## Crystals that contain indium: computed minimum direct gaps

Below you will find minimum direct gaps of 21 crystals that contain indium. The numbers come from LAK calculations run in VASP. The geometries were taken as relaxed with PBEsol, a different method from the one used for these results. The mean atomic mass in the table is not a calculated result. It follows directly from the formula.

| crystal | structure | mean atomic mass (u) | minimum direct gap (eV) |
|---|---|---|---|
| InSe | Pnnm | 97 | 1.9 |
| InAgSe2 | I-42d | 95 | 0.7 |
| LiInTe2 | R3m | 94 | 0.7 |
| In2Se3 | P6_1 | 93 | 1.9 |
| Ga5InSb5P | Pmm2 | 92 | 0.6 |
| GaIn2As3 | I-4m2 | 87 | 0.7 |
| GaIn2As3 | P3m1 | 87 | 0.4 |
| GaInCu2Se4 | I-4 | 78 | 0.7 |
| In6AsP5 | C222 | 77 | 1.5 |
| In2AgAuO4 | P-6m2 | 75 | 1.4 |
| Ga2In3AsP4 | Imm2 | 68 | 1.5 |
| AlIn2Sb2P5 | Cm | 66 | 0.8 |
| GaInN2 | P3m1 | 53 | 1.0 |
| GaInO3 | R3 | 47 | 2.7 |
| Ga3InCu4O8 | P-3m1 | 44 | 1.9 |
| LaSc2InO6 | R32 | 44 | 3.0 |
| InAlN2 | Cmmm | 42 | 2.8 |
| InAlN2 | R-3m | 42 | 3.2 |
| Al2GaInN4 | Pm | 37 | 2.5 |
| Sc4InN5 | C2/m | 36 | 1.9 |
| Sc2Al3In3O12 | R3 | 35 | 4.1 |

In most cases a larger minimum direct gap goes along with a lower mean atomic mass. The trend breaks for InSe and GaInCu2Se4. With 1.9 eV against 0.7 eV, the minimum direct gap of InSe is larger, while its mean atomic mass of 97 u is higher than the 78 u of GaInCu2Se4. For minimum direct gap, the mean is 3.0 eV across the 3 crystals that contain scandium and 1.5 eV across the others. For minimum direct gap, the range runs from 0.4 eV for GaIn2As3 (P3m1) up to 4.1 eV for Sc2Al3In3O12.